Here we have 17 films that contain germanium. For each one the table gives the ionisation energy, mean nearest-neighbour distance and surface energy. These are calculated values, from PBEsol runs in GPAW 26.7.0.

```
crystal         crystal structure    film  ionisation energy (eV)  mean nearest-neighbour distance (Å)  surface energy (J/m²)
BaMgGe(100)                P4/nmm   4.6 Å                     2.1                               2.8524                  0.619
Na3AlGeSe(010)               Ima2   6.9 Å                     2.7                               2.7752                  0.268
GeSnTe2(110)               P4/mmm   6.1 Å                     4.0                               2.7793                  0.175
CaGe2(11-20)               P6_3mc   8.0 Å                     4.2                               2.6388                  0.938
Ge5C(11-20)                  P3m1   3.8 Å                     4.7                               2.1640                  0.578
GeSnTeS(11-20)                R3m   8.3 Å                     4.7                               2.5758                  0.289
Sc2GeTe4(100)               I-4m2   5.8 Å                     4.9                               2.7563                  0.268
Si2GeC(110)                 I-42d   3.5 Å                     5.0                               1.9355                  1.080
ZnGeAsP(11-20)                R3m   3.9 Å                     5.5                               2.2872                  0.582
Ag2GeS3(010)               Cmc2_1  10.4 Å                     5.6                               2.2902                  0.272
ZnGeN2(010)                P2_1/c  12.7 Å                     5.9                               1.8776                  1.458
Ge2SiN4(010)               P2_1/m   4.5 Å                     6.1                               1.7453                  2.459
SiGeO4(001)               P-42_1m  16.7 Å                     6.4                               1.8045                  2.666
MgGeO3(001)                  C2/c  10.2 Å                     6.4                               1.8073                  1.122
GeS2(110)                   I-42d   7.9 Å                     6.6                               2.1635                  0.606
GeSnO4(010)                  Cmmm   9.8 Å                     7.2                               1.9376                  1.214
GeO2(100)                P4_32_12  10.0 Å                     8.3                               1.7696                  0.462
```

Which crystal has the highest surface energy? It is SiGeO4(001), at 2.666 J/m². The lowest belongs to GeSnTe2(110), at 0.175 J/m². Now compare surface energy and mean nearest-neighbour distance. Crystals with a higher surface energy mostly have a smaller mean nearest-neighbour distance. This is a tendency, not a strict rule. Here is a case that breaks the rule. BaMgGe(100) has a surface energy of 0.619 J/m², Ag2GeS3(010) one of 0.272 J/m². So the surface energy is higher for BaMgGe(100). Its mean nearest-neighbour distance is 2.8524 Å, though, and that is larger than 2.2902 Å for Ag2GeS3(010).